Collected below are the lattice parameter a, bulk modulus and Debye temperature of 11 crystals of space group Pmmm that contain silicon, obtained from PBE calculations carried out with the unnamed code.

| crystal | a (Å) | bulk modulus (GPa) | elastic Debye temperature (K) |
|---|---|---|---|
| ZrTiSi2 | 3.792 | 121.22 | 355 |
| ZrVSi2 | 3.631 | 132.07 | 418 |
| HfVSi2 | 3.595 | 138.02 | 364 |
| TiNbSi2 | 3.584 | 146.84 | 463 |
| TiVSi2 | 3.443 | 147.02 | 487 |
| TiTaSi2 | 3.584 | 154.07 | 412 |
| HfWSiGe | 3.430 | 158.77 | 321 |
| NbVSi2 | 3.419 | 165.02 | 499 |
| HfWSiC | 3.342 | 174.78 | 324 |
| HfPdWSi | 3.488 | 185.06 | 311 |
| ZrHfSiGeO8 | 3.039 | 202.65 | 599 |

At the upper end of the bulk modulus values stands ZrHfSiGeO8 with 202.65 GPa. The lower end is held by ZrTiSi2, with 121.22 GPa. A higher bulk modulus generally goes along with a smaller lattice parameter a in this table. Counter to this trend, the bulk modulus of HfPdWSi (185.06 GPa) is higher than that of HfWSiGe (158.77 GPa), and yet the lattice parameter a of HfPdWSi (3.488 Å) is larger than that of HfWSiGe (3.430 Å). A mean bulk modulus of 171.86 GPa holds for the 5 crystals that contain hafnium, and one of 144.37 GPa for all other entries. No consistent trend appears in TiVSi2 147.02 GPa, ZrVSi2 132.07 GPa, HfVSi2 138.02 GPa: going down the group, the bulk modulus rises at some steps and falls at others.